# Table of formation energy, elastic constant C11 and volume per atom for crystals of four elements

I ran PET-OMat-S calculations in UPET 0.3.1 for 9 crystals of four elements, and the table gives their formation energy, elastic constant C11 and volume per atom.

```
crystal,formation energy (eV/atom),C11 (GPa),volume per atom (Å³)
Al4Co2RhRu (I4/mmm),-0.74,337,12.59
Fe3CoNiPt (P4mm),-0.07,263,12.30
Li2Mg4NiPt (R-3m),-0.38,113,16.22
ZnBeTeSe (P3m1),-0.56,100,23.18
ZnBePbSe3 (P3m1),-0.52,66,25.50
LiGa2CuTe4 (I-42m),-0.45,53,29.13
BaLa3P3S (P-6m2),-1.43,52,33.51
CdPb2Te2Se (I4/mmm),-0.39,51,32.38
LiZnAuSn (F-43m),-0.25,48,18.22
```

The highest elastic constant C11 in the table belongs to Al4Co2RhRu (337 GPa), the lowest to LiZnAuSn (48 GPa). The elastic constant C11 and the volume per atom tend to move in opposite directions in this set. Against this trend, LiGa2CuTe4 has a volume per atom of 29.13 Å³, which is larger than the 18.22 Å³ of LiZnAuSn, although its elastic constant C11 of 53 GPa is higher than the 48 GPa of LiZnAuSn.